## Data set: formation energy, volume per atom and density of crystals that contain indium

The data set covers 15 crystals that contain indium. Their formation energy, volume per atom and density are computed values, from PET-OMAD-S calculations run in UPET. Mean atomic masses are included for reference and are derived from the formulae, not from the calculations.

| crystal | mean atomic mass (u) | formation energy (eV/atom) | volume per atom (Å³) | density (g/cm³) |
|---|---|---|---|---|
| Sc6InN7 (R-3m) | 34.47 | -1.7666 | 11.346 | 5.045 |
| YSc2InN4 (R3m) | 43.71 | -1.4423 | 12.258 | 5.921 |
| HfInPd2 (Heusler) | 126.54 | -0.7170 | 17.206 | 12.212 |
| AlInBN3 (Cm) | 32.44 | -0.5759 | 10.629 | 5.068 |
| YInB2N4 (Pmm2) | 35.17 | -0.3824 | 10.835 | 5.390 |
| Ga2In2Te3Se (Fmm2) | 103.86 | -0.3108 | 27.610 | 6.246 |
| GaInP2 (Cm) | 61.62 | -0.2905 | 22.631 | 4.521 |
| InTe (C2/m) | 121.21 | -0.2803 | 29.887 | 6.734 |
| In3AgSb2Se2 (P-4m2) | 106.72 | -0.1938 | 30.818 | 5.750 |
| In6SbAs4P (R3) | 95.11 | -0.1654 | 28.707 | 5.502 |
| Al2Ga2In4Sb3As5 (Pm) | 87.04 | -0.1653 | 27.766 | 5.205 |
| Ga2In2Sb3P (Cmm2) | 95.67 | -0.1032 | 29.062 | 5.466 |
| InAu2 (P6_3/mmc) | 169.59 | -0.0986 | 18.656 | 15.095 |
| Al2In6Sb7As (Cm) | 104.38 | -0.0982 | 32.212 | 5.381 |
| InBi3N4 (I4/mmm) | 99.72 | 0.5942 | 15.511 | 10.676 |

InAu2 has the highest density of all entries, at 15.095 g/cm³. At the other end is GaInP2, with 4.521 g/cm³. On the whole, density and mean atomic mass rise together: where the density is higher, the mean atomic mass tends to be higher as well. One counter-example is YSc2InN4, whose density of 5.921 g/cm³ is higher than the 5.381 g/cm³ of Al2In6Sb7As. Even so, its mean atomic mass is lower, at 43.71 u compared with 104.38 u. Although the atoms of Al2In6Sb7As are heavier than those of YSc2InN4, each occupies more space (32.212 Å³ against 12.258 Å³), and this is why Al2In6Sb7As has the lower density. YInB2N4 and Ga2In2Sb3P have nearly the same density (5.390 g/cm³ and 5.466 g/cm³) but clearly different values of mean atomic mass (35.17 u and 95.67 u). Whether each of these crystals can be made is not shown by the calculations, and some of them exist only on paper.